**Calculated minimum direct gap and effective electron mass of crystals of space group C2**

The following table holds calculated values. It gives the minimum direct gap and effective electron mass for 11 crystals of space group C2. The calculations used mBJ in VASP. The geometries come from an earlier relaxation with PBE, a separate method. The mean atomic mass is not a result of the calculations. It follows from the formula of each crystal.

| crystal | minimum direct gap (eV) | electron mass (mₑ) | mean atomic mass (u) |
|---|---|---|---|
| Zr2GeO6 | 6.1 | 1.9 | 39 |
| Si2SnS6 | 2.3 | 0.7 | 41 |
| Si2GeO6 | 7.0 | 0.7 | 25 |
| Na2AlInSi4O12 | 6.5 | 0.5 | 25 |
| Al2Ag2TeSe3 | 2.1 | 0.2 | 79 |
| In2CdTe2Se2 | 1.5 | 0.2 | 108 |
| Si4GeSnO12 | 5.8 | 0.6 | 28 |
| Na4ZrCO6 | 6.1 | 2.0 | 24 |
| GePb2O6 | 1.4 | 0.3 | 65 |
| Li2Al2TeSe3 | 3.6 | 0.4 | 54 |
| AlGaN2O8 | 6.9 | 0.8 | 21 |

The 3 crystals that contain selenium have a mean effective electron mass of 0.3 mₑ. The remaining crystals have a mean of 0.9 mₑ. As a rule, a higher mean atomic mass goes with a smaller effective electron mass in this table. Zr2GeO6 and Si2GeO6 go against this tendency. The mean atomic mass of Zr2GeO6 is higher, at 39 u against 25 u. Yet its effective electron mass is larger, at 1.9 mₑ against 0.7 mₑ. The tendency also fails for Si2SnS6 and Na2AlInSi4O12. Here Si2SnS6 has a higher mean atomic mass (41 u versus 25 u). Its effective electron mass, however, is larger (0.7 mₑ versus 0.5 mₑ).